# Films with (010) faces that contain antimony and their calculated band gap, electron affinity and ionisation energy

The band gap, electron affinity and ionisation energy given here for 8 films with (010) faces that contain antimony were obtained by calculation, with HSE06 as the method and VASP 6.6.1 as the code. Before these calculations, the crystal structures had been relaxed with a different method, PBEsol.

| crystal | crystal structure | film | band gap (eV) | electron affinity (eV) | ionisation energy (eV) |
|---|---|---|---|---|---|
| In3SbAsP(010) | Cm | 8.7 Å | 1.7 | 3.591 | 5.3 |
| Ge2Sb2Te5(010) | Cm | 6.0 Å | 0.7 | 3.820 | 4.5 |
| Sb4Te3S3(010) | Cm | 8.2 Å | 1.4 | 3.945 | 5.4 |
| Sc2Sb2Te5Se(010) | Cm | 4.0 Å | 1.6 | 3.810 | 5.4 |
| Al2GaSb3(010) | Imm2 | 13.0 Å | 1.2 | 3.906 | 5.1 |
| Ga3SbAsP(010) | Imm2 | 4.1 Å | 1.6 | 3.511 | 5.2 |
| Ga2InSb2P(010) | Imm2 | 8.6 Å | 0.8 | 3.988 | 4.8 |
| In3Sb2As(010) | Imm2 | 13.5 Å | 1.0 | 3.942 | 5.0 |

The two properties tend to move together: where the ionisation energy is higher, the band gap is usually larger too. The tendency does not hold for Sb4Te3S3(010) and In3SbAsP(010). Here the crystal with the higher ionisation energy is Sb4Te3S3(010) (5.4 eV against 5.3 eV), but the band gap of Sb4Te3S3(010) (1.4 eV) is smaller than that of In3SbAsP(010) (1.7 eV).